Computed mean nearest-neighbour distance, lattice parameter b and density in crystals of space group P2/m that contain germanium

Here I collect 8 crystals of space group P2/m that contain germanium together with their mean nearest-neighbour distance, lattice parameter b and density. All values come from my own PBEsol calculations in Quantum ESPRESSO.

```
crystal	mean nearest-neighbour distance (Å)	b (Å)	density (g/cm³)
Cd4SiGeO8	1.979	2.967	7.2
HfGe3O8	1.913	2.969	7.2
ZrTi2NbGe4	2.637	3.753	7.1
SiGe2SnO8	1.865	2.921	6.0
SiGe3O8	1.836	2.831	5.8
Ti5Si3Ge2	2.690	2.765	5.3
Li2CoGeO4	1.974	2.858	4.9
Si3Ge	2.356	3.868	3.2
```

I find the largest lattice parameter b for Si3Ge, at 3.868 Å, and the smallest for Ti5Si3Ge2, at 2.765 Å. In this set, the lattice parameter b and the mean nearest-neighbour distance appear to vary independently of each other. Among the 5 crystals that contain oxygen, the lattice parameter b averages 2.909 Å. Among the others it averages 3.462 Å.